Calculated maximum atomic spin moment and formation energy of crystals of space group P-6m2

The following table gathers 8 crystals of space group P-6m2, together with their maximum atomic spin moment and formation energy as calculated at the r2SCAN level in VASP.

| crystal | max. spin moment of an atom (μB) | formation energy (eV/atom) |
|---|---|---|
| Cs2V2I3Br3 | 2.7 | -1.5596 |
| Ta2Nb2CrN5 | 1.2 | -1.1247 |
| NbCrN2 | 1.0 | -0.7849 |
| Mn4AsC2Cl | 3.3 | -0.1964 |
| Th2Co3Au | 1.6 | -0.1570 |
| Fe6NiPt | 3.0 | -0.0164 |
| Co6NiIr | 1.9 | -0.0139 |
| NiCu9 | 0.3 | 0.0128 |

The maximum atomic spin moment ranges from 0.3 μB for NiCu9 up to 3.3 μB for Mn4AsC2Cl. If you compare the formation energy with the maximum atomic spin moment, you will not find a consistent pattern in this table.